**Crystals that contain arsenic: calculated densities of states near the Fermi level**

Calculations with rev-vdW-DF2 in CP2K 2026.2 have given us the densities of states near the Fermi level of 7 crystals that contain arsenic, which are set out in the table below. We took the crystal structures as relaxed earlier with r2SCAN. The mean atomic mass depends only on the formula, so it is not an outcome of the calculations.

| crystal | DOS within 0.2 eV of the Fermi level (states/eV per atom) | mean atomic mass (u) |
|---|---|---|
| B5As2PN2 (R3m) | 0.04 | 26.29 |
| Ga5As2PN2 (R3m) | 0.08 | 55.74 |
| Ga2In2AsN3 (R3m) | 0.08 | 60.75 |
| Zr2AsN (P4/mmm) | 0.43 | 67.84 |
| In5As2PN2 (R3m) | 0.12 | 78.29 |
| BaRh2As2 (I4/mmm) | 0.69 | 98.60 |
| Ga2In2Bi3As (Pmm2) | 0.13 | 133.87 |

Looking across the table, the mean atomic mass and the density of states near the Fermi level mostly move together, so that a higher mean atomic mass usually comes with a higher density of states near the Fermi level. The comparison between In5As2PN2 and Zr2AsN runs the other way. Although the mean atomic mass of In5As2PN2 is higher, at 78.29 u against 67.84 u, its density of states near the Fermi level is lower, at 0.12 states/eV per atom against 0.43 states/eV per atom. It should be kept in mind that these calculations say nothing about whether every crystal listed can be synthesised, and some are known only from theory.